### Comparing crystals that contain zirconium by mean nearest-neighbour distance, formation energy and density

Below you will find 13 crystals that contain zirconium. Their mean nearest-neighbour distance, formation energy and density were calculated with SevenNet-l3i5, and SevenNet was the program used. Keep in mind that the mean atomic mass needs no calculation of this kind, since the formula already fixes it.

```
crystal       structure  mean nearest-neighbour distance (Å)  formation energy (eV/atom)  density (g/cm³)  mean atomic mass (u)
ZrHfZn2O6        P4/mmm                                2.161                      -1.947            5.888                 49.65
ZrTa2NbN4          Cmmm                                2.227                      -1.105           11.198                 75.26
ZrNb2Pb3O9           Pm                                2.146                      -2.076            8.040                 69.51
CaZrAg2Te4         Cmm2                                2.909                      -0.740            6.109                107.18
Zr2Si            I4/mcm                                2.774                      -0.773            5.974                 70.18
CaSc2ZrO6           R32                                2.053                      -3.228            4.186                 31.72
Zr2S3O           Pmc2_1                                2.407                      -1.853            5.064                 49.10
ZrTa3Si8           Amm2                                2.552                      -0.479            7.677                 71.56
Ba2ZrTiO6          Pmm2                                2.161                      -3.155            5.844                 50.97
ZrZn2       cubic Laves                                2.772                      -0.290            7.233                 73.99
ZrTi3Si8           C222                                2.581                      -0.562            4.307                 38.29
CaZrTi2O6         Fm-3m                                2.101                      -2.695            4.588                 32.30
ZrAgS2              R3m                                2.655                      -0.933            5.581                 65.80
```

Next, compare formation energy and mean nearest-neighbour distance. In this table, a higher formation energy usually goes along with a larger mean nearest-neighbour distance. Looking closely, ZrTa3Si8 and Zr2Si do not fit the pattern. The formation energy is -0.479 eV/atom for ZrTa3Si8 and -0.773 eV/atom for Zr2Si, while the mean nearest-neighbour distance is 2.552 Å for ZrTa3Si8 and 2.774 Å for Zr2Si, so the mean nearest-neighbour distance of ZrTa3Si8 is smaller. Likewise, comparing ZrZn2 and CaZrAg2Te4 shows that the tendency does not always hold. The formation energy is higher for ZrZn2 (-0.290 eV/atom) than for CaZrAg2Te4 (-0.740 eV/atom), but the mean nearest-neighbour distance is smaller for ZrZn2 (2.772 Å) than for CaZrAg2Te4 (2.909 Å).